Calculations with PBEsol in VASP give the Debye temperature, c-axis Drude plasma energy, basal-plane product of resistivity and mean free path and elastic constant C13 of 8 crystals that contain gallium, collected in the table.

| crystal | structure | elastic Debye temperature (K) | c-axis Drude plasma energy (eV) | basal-plane product of resistivity and mean free path (×10⁻¹⁶ Ω m²) | C13 (GPa) |
|---|---|---|---|---|---|
| Ta3GaRu2 | P4/mmm | 303.98 | 2.78 | 9.612 | 150.9 |
| SrGa3Pt | I4mm | 243.73 | 4.81 | 10.744 | 67.0 |
| Ti2GaC | R-3m | 591.48 | 2.53 | 12.174 | 68.9 |
| Hf2GaC | R-3m | 382.96 | 2.79 | 12.733 | 79.2 |
| LaGa3Pt | I4mm | 252.31 | 4.12 | 13.746 | 84.7 |
| TiGa3 | I4/mmm | 457.65 | 4.30 | 13.855 | 52.9 |
| Zr2GaSb3 | P-4m2 | 355.11 | 1.79 | 15.758 | 57.0 |
| BaMgGa3 | I-4m2 | 288.38 | 3.33 | 18.544 | 32.4 |

The elastic constant C13 spans from 32.4 GPa for BaMgGa3 to 150.9 GPa for Ta3GaRu2. A higher elastic constant C13 mostly goes with a smaller basal-plane product of resistivity and mean free path. The trend does not hold for LaGa3Pt and SrGa3Pt. Although the elastic constant C13 of LaGa3Pt is higher (84.7 GPa versus 67.0 GPa), its basal-plane product of resistivity and mean free path, 13.746 ×10⁻¹⁶ Ω m², is larger than that of SrGa3Pt, 10.744 ×10⁻¹⁶ Ω m².